**Calculated density of states near the Fermi level and volume per atom of crystals of space group I4/mmm**

For 12 crystals of space group I4/mmm, the table gives the density of states near the Fermi level and volume per atom as calculated with r2SCAN in the unnamed plane-wave code.

```
crystal,DOS within 0.2 eV of the Fermi level (states/eV per atom),volume per atom (Å³)
LaGe2,0.40,27.198
AgSn3,0.45,24.741
InAu3Sb2,0.39,23.135
AlHg2,0.37,21.375
TlCu2Se2,0.46,21.287
LiAu2P2,0.21,18.124
Ta8Pd,0.70,17.634
Al2Mo,0.86,15.178
Pt3Re,0.63,14.943
VPt3,0.76,14.728
Fe2NiPt5,0.64,14.179
Sr2AlO4,1.03,12.817
```

A larger volume per atom largely goes together with a lower density of states near the Fermi level, though not for every pair of crystals. Compared with LiAu2P2, AgSn3 has a larger volume per atom (24.741 Å³ against 18.124 Å³) but a higher density of states near the Fermi level (0.45 states/eV per atom against 0.21 states/eV per atom), contrary to the trend.